**Calculated Young's modulus, Poisson's ratio and elastic constant C12 of crystals of space group P-6m2**

For 13 crystals of space group P-6m2, the table reports the Young's modulus, Poisson's ratio and elastic constant C12. All entries come from PET-OMat-S calculations that we run in UPET.

| crystal | Young's modulus (GPa) | Poisson's ratio | C12 (GPa) |
|---|---|---|---|
| Nb3CN2 | 458.45 | 0.2419 | 167 |
| W5MoN6 | 358.91 | 0.3347 | 220 |
| Cr3W2N5 | 318.89 | 0.2190 | 65 |
| TiCo6Si3Ge3 | 284.31 | 0.2434 | 94 |
| NbCrAlC | 252.08 | 0.2297 | 87 |
| V2PSe | 224.53 | 0.2251 | 69 |
| Co3Cu5Ru2 | 200.84 | 0.2961 | 117 |
| Hf2NCl | 191.97 | 0.2434 | 89 |
| AlCu2Ag | 104.26 | 0.3401 | 88 |
| LiGd2ZnIn2 | 66.24 | 0.2572 | 28 |
| Al7Ni | 30.51 | 0.4395 | 76 |
| Cs2SnPCl | 11.77 | 0.3904 | 25 |
| Rb2HfCdTe4 | 10.38 | 0.3822 | 27 |

The highest elastic constant C12 belongs to W5MoN6 (220 GPa) and the lowest elastic constant C12 to Cs2SnPCl (25 GPa). The Young's modulus and the elastic constant C12 follow a common trend: where the Young's modulus is higher, the elastic constant C12 is usually higher too. Compared with Hf2NCl, Cr3W2N5 has a higher Young's modulus (318.89 GPa against 191.97 GPa), yet a lower elastic constant C12 (65 GPa against 89 GPa), contrary to the trend. Averaged over the 4 crystals that contain nitrogen, the elastic constant C12 is 135 GPa. The other crystals give a mean of 68 GPa. Calculations of this kind leave open whether each of these crystals can be synthesised. Some of them exist only as computed structures.